**Crystals that contain oxygen: density, volume per atom and band gap**

Calculations with PBEsol in VASP 6.6.1 give the density, volume per atom and band gap shown here. The set holds 7 crystals that contain oxygen.

| crystal | structure | density (g/cm³) | volume per atom (Å³) | band gap (eV) |
|---|---|---|---|---|
| Hf2In2O7 | C2/m | 7.05 | 14.95 | 2.61 |
| Y2ScBiO6 | R3 | 6.23 | 14.06 | 3.20 |
| Ti2TaNbO8 | Pm | 6.23 | 11.06 | 0.00 |
| Mg3ZnSi2Sn2O12 | R3 | 5.14 | 10.08 | 3.08 |
| CO2 | fluorite | 3.37 | 7.22 | 0.00 |
| K2MoO4 | C2/m | 3.14 | 17.99 | 4.31 |
| MgVPO6 | Cm | 3.13 | 11.91 | 2.12 |

Density spans from 3.13 g/cm³ for MgVPO6 to 7.05 g/cm³ for Hf2In2O7. So Hf2In2O7 has the highest density and MgVPO6 the lowest density. No clear link between volume per atom and density appears here. A simple formula links these quantities. Divide the mean atomic mass (in u) by the volume per atom (in Å³). Then multiply by 1.6605, and the density is in g/cm³.